### Computed ionisation energy and band gap for a set of films that contain aluminium

The following table holds the ionisation energy and band gap of 6 films that contain aluminium. The values come from calculations in SIESTA with AM05. Structural relaxation was done in advance, with r2SCAN.

```
crystal,crystal structure,film,ionisation energy (eV),band gap (eV)
AlGaS3(001),C2/m,6.8 Å,6.378,2.1
Al2InPN2(11-20),P3m1,6.9 Å,4.819,0.6
Al4GaSb5(010),Imm2,10.9 Å,4.577,0.6
Al4GaAsP4(11-20),R3m,5.8 Å,5.268,0.4
YAl2N3(100),P2_1/m,11.1 Å,2.358,0.1
AlGa4P5(11-20),R3m,3.8 Å,5.562,2.0
```

Crystals with a larger band gap tend to have a higher ionisation energy. The tendency does not hold for Al4GaSb5(010) compared with Al4GaAsP4(11-20). Although the band gap of Al4GaSb5(010) is larger, at 0.6 eV against 0.4 eV, its ionisation energy of 4.577 eV is lower than the 5.268 eV of Al4GaAsP4(11-20).